For 7 crystals that contain scandium, the band gap and mean nearest-neighbour distance were calculated with PBEsol. The calculations were done in the unnamed plane-wave code. The table shows the results.

```
crystal     structure  band gap (eV)  mean nearest-neighbour distance (Å)
ScN          P4_2/mnm           1.96                                2.082
ScInPdPt        F-43m           0.00                                2.811
La3ScTi2O9     P4/mmm           0.00                                2.123
ScZrAg5Hg        Amm2           0.00                                2.908
Sc4GaInN6        Cmmm           0.39                                2.196
ScZrAg6         P-6m2           0.00                                2.907
ScHfAg2        P4/mmm           0.00                                2.914
```

Most crystals with a larger mean nearest-neighbour distance show a smaller band gap. This does not have to hold for every pair. The trend does not hold for Sc4GaInN6 and La3ScTi2O9. Sc4GaInN6 has a mean nearest-neighbour distance of 2.196 Å, while La3ScTi2O9 has 2.123 Å. However, Sc4GaInN6 has a band gap of 0.39 eV, which is larger than the 0.00 eV of La3ScTi2O9.